The table lists the formation energy, density and lattice parameter a of 7 crystals of space group P3m1 that contain nitrogen, calculated with r2SCAN in VASP. The column for mean atomic mass is taken from the formula of each crystal rather than calculated.

| crystal | mean atomic mass (u) | formation energy (eV/atom) | density (g/cm³) | a (Å) |
|---|---|---|---|---|
| Al3Ga3PN5 | 32.6 | −0.8818 | 4.422 | 3.25 |
| TaCrCN | 64.7 | −0.3596 | 10.965 | 2.88 |
| Ta2Nb3VN6 | 64.6 | −1.3404 | 10.221 | 2.92 |
| Al3Ga5N8 | 33.9 | −1.0517 | 5.090 | 3.16 |
| ZrTi2W3N6 | 68.5 | −0.9587 | 11.048 | 2.90 |
| Al3In3PN5 | 43.9 | −0.6371 | 5.145 | 3.38 |
| AlB3As2N2 | 29.7 | −0.2509 | 4.425 | 3.14 |

The density mostly runs against the lattice parameter a. A crystal whose lattice parameter a is larger usually has a lower density. The tendency does not hold for Al3In3PN5 and AlB3As2N2. With a lattice parameter a of 3.38 Å against 3.14 Å, Al3In3PN5 still has a density of 5.145 g/cm³, which is higher than the 4.425 g/cm³ of AlB3As2N2.

The largest lattice parameter a in the table belongs to Al3In3PN5 (3.38 Å), the smallest to TaCrCN (2.88 Å). Among the 4 crystals that contain aluminium, the lattice parameter a averages 3.23 Å. The other crystals average 2.90 Å.